**Computed Poisson's ratio, bulk modulus, electronic permittivity and transverse speed of sound for a set of crystals that contain fluorine**

We begin with a table of 9 crystals that contain fluorine. It shows the Poisson's ratio, bulk modulus, electronic permittivity and transverse speed of sound of each crystal, calculated in VASP with PBE.

| crystal | structure | Poisson's ratio | bulk modulus (GPa) | electronic relative permittivity | transverse speed of sound (km/s) |
|---|---|---|---|---|---|
| Ag2ClF | P4/mmm | 0.440 | 47 | 4.628 | 0.996 |
| Cs2HgPbF6 | P4/mmm | 0.330 | 43 | 3.084 | 1.659 |
| AgHF2 | R-3m | 0.440 | 38 | 2.339 | 1.078 |
| BaF2 | fluorite | 0.308 | 55 | 2.317 | 2.241 |
| KNaZn2F6 | Fm-3m | 0.310 | 72 | 2.285 | 2.913 |
| CsNaF2 | R-3m | 0.319 | 28 | 2.236 | 1.692 |
| KAgGeF6 | F-43m | 0.382 | 38 | 2.213 | 1.649 |
| Rb2CaMgF6 | Fm-3m | 0.257 | 56 | 2.154 | 2.997 |
| KF | rock salt | 0.262 | 30 | 1.955 | 2.630 |

Broadly speaking, the transverse speed of sound decreases as the Poisson's ratio increases in this set, so that a higher Poisson's ratio generally means a lower transverse speed of sound. The trend does not hold for KNaZn2F6 and BaF2. Although the Poisson's ratio of KNaZn2F6 is higher (0.310 compared with 0.308), its transverse speed of sound of 2.913 km/s is higher than the 2.241 km/s of BaF2. The transverse speed of sound ranges from 0.996 km/s for Ag2ClF to 2.997 km/s for Rb2CaMgF6.